Band gaps computed for crystals that contain tin

Calculated band gaps of 6 crystals that contain tin (LDA, CP2K 2026.2). Before these calculations, each structure was relaxed with HSE06. Unlike the other columns, the mean atomic mass is taken from the formula.

| crystal | structure | mean atomic mass (u) | band gap (eV) |
|---|---|---|---|
| SnPb3O6 | R-3 | 83.6 | 0.78 |
| SiGe2SnC4 | I2_12_12_1 | 42.5 | 1.51 |
| Cd2SiSnP4 | I-4 | 61.9 | 1.02 |
| SnO2 | Pbcn | 50.2 | 1.13 |
| GeSn4Te5 | I4 | 118.5 | 0.54 |
| GeSnC2 | P-4m2 | 53.8 | 1.33 |

- The band gap is largest for SiGe2SnC4 (1.51 eV) and smallest for GeSn4Te5 (0.54 eV).
- As the band gap rises, the mean atomic mass mostly falls.
- Compared with SnO2, GeSnC2 has the larger band gap (1.33 eV against 1.13 eV), yet its mean atomic mass of 53.8 u is higher than the 50.2 u of SnO2.